Each row is one of 17 crystals that contain nitrogen. The minimum direct gap and effective hole mass come from calculations with LDA. The program was CP2K 2026.2. The calculations used structures already relaxed with a different method, r2SCAN.

| crystal | minimum direct gap (eV) | hole mass (mₑ) |
|---|---|---|
| AlB5N6 (R3) | 5.6 | 0.73 |
| Al2BN3 (P6_3mc) | 4.8 | 0.79 |
| AlGaB2N4 (Cm) | 4.1 | 0.69 |
| Si3Ge3N8 (Pm) | 3.7 | 1.14 |
| Ga3B2N5 (I-4m2) | 3.0 | 0.52 |
| GaAlN2 (Cm) | 3.0 | 0.62 |
| Sc2BN3 (P6_3mc) | 2.6 | 4.30 |
| Ga3AlN4 (Cm) | 2.4 | 0.56 |
| Al2GaInN4 (P-6m2) | 1.7 | 0.58 |
| ScAlIn2N4 (C2/m) | 1.7 | 0.46 |
| SiGe3Sn2N8 (Pm) | 1.6 | 1.66 |
| Sc5GaN6 (P-6m2) | 1.5 | 0.31 |
| Y7AlN8 (Cm) | 1.5 | 0.45 |
| Sc3Al2N5 (C2/m) | 1.3 | 0.42 |
| AlGaIn2N4 (Pm) | 0.7 | 0.30 |
| YSc2InN4 (Cmmm) | 0.7 | 0.41 |
| AlIn2N3 (P3m1) | 0.4 | 0.24 |

Sc2BN3 has the largest effective hole mass in the table, at 4.30 mₑ. AlIn2N3 has the smallest effective hole mass, at 0.24 mₑ. Crystals with a larger minimum direct gap tend to have a larger effective hole mass as well. The rule is not strict.

Ga3B2N5 and SiGe3Sn2N8 break the pattern. With 3.0 eV against 1.6 eV, Ga3B2N5 has the larger minimum direct gap. Its effective hole mass of 0.52 mₑ is smaller than the 1.66 mₑ of SiGe3Sn2N8. Take the averages. The 11 crystals that contain aluminium come to 0.53 mₑ in effective hole mass, and the rest to 1.39 mₑ.